**Crystals that contain titanium compared by minimum optical phonon frequency, Poisson's ratio and mean nearest-neighbour distance**

Each row of the table belongs to one of 13 crystals that contain titanium and gives minimum optical phonon frequency, Poisson's ratio and mean nearest-neighbour distance, calculated with rigid-ion Morse in LAMMPS 22 Jul 2025.

| crystal | structure | min. optical phonon at Γ (cm⁻¹) | Poisson's ratio | mean nearest-neighbour distance (Å) |
|---|---|---|---|---|
| TiSiO4 | Fmmm | −48.74 | 0.3909 | 1.665 |
| Zr2TiSiO8 | I-4 | 139.98 | 0.3150 | 1.800 |
| TiO2 | I4_1/amd | 258.05 | 0.3145 | 1.919 |
| Zr2TiSiO8 | Cmmm | −60.39 | 0.2998 | 1.896 |
| TiSiO4 | Pmmm | −122.81 | 0.2915 | 1.859 |
| Sr2ZrTiO6 | Fm-3m | −74.22 | 0.2747 | 2.147 |
| Ba2CaTi3O9 | Cmmm | 82.32 | 0.2736 | 2.128 |
| Ba3Ti2SnO9 | P-3m1 | 116.58 | 0.2665 | 2.168 |
| ZrTi3O8 | Cmmm | 200.52 | 0.2663 | 1.968 |
| MgTiO3 | C2/c | 115.57 | 0.2622 | 1.832 |
| BaCaTi2O6 | Fm-3m | 45.30 | 0.2618 | 2.129 |
| Sr3TiO5 | I4/mcm | −62.02 | 0.2580 | 2.144 |
| Ba2TiSnO6 | P4/mmm | 108.40 | 0.2569 | 2.173 |

On the whole, the crystals with a higher Poisson's ratio are those with a smaller mean nearest-neighbour distance, with some exceptions. Sr2ZrTiO6 runs against this: its Poisson's ratio is higher than that of MgTiO3 (0.2747 against 0.2622), yet its mean nearest-neighbour distance, 2.147 Å, is larger than the 1.832 Å of MgTiO3.

Ba3Ti2SnO9 and BaCaTi2O6 also go against the tendency. The Poisson's ratio of Ba3Ti2SnO9 is higher, 0.2665 compared with 0.2618, but the mean nearest-neighbour distance of Ba3Ti2SnO9 is larger, 2.168 Å compared with 2.129 Å. On average, the Poisson's ratio is 0.3243 for the 4 crystals that contain silicon and 0.2705 for the others. At the top of the range, TiSiO4 (Fmmm) reaches a Poisson's ratio of 0.3909. At the bottom stands Ba2TiSnO6 with 0.2569.

Imaginary phonon frequencies are written in the table as negative numbers. If any are present, the structure is not stable in the form shown.